The table below lists the effective electron mass and formation energy of 7 crystals that contain nitrogen, all calculated with LDA in VASP 6.6.1.

```
crystal	structure	electron mass (mₑ)	formation energy (eV/atom)
Al5GaN6	P4/mmm	0.5	-1.42
Y2InN3	P-3m1	0.3	-1.41
YScN2	P3m1	0.7	-1.98
Be2SiSnN4	Ama2	0.4	-0.98
SiGeN2O	Cc	0.4	-1.42
Zr3Si3N8	R3	1.1	-1.45
Rb2Zn3TeN2	P6/mmm	0.2	-0.26
```

If you plot the effective electron mass against the formation energy, most points follow a falling trend, so a higher formation energy usually means a smaller effective electron mass. Not every pair follows the trend. Compare Be2SiSnN4 and Y2InN3: the formation energy is -0.98 eV/atom for Be2SiSnN4 and -1.41 eV/atom for Y2InN3, while the effective electron mass is 0.4 mₑ and 0.3 mₑ, so here the effective electron mass is larger for the crystal whose formation energy is higher.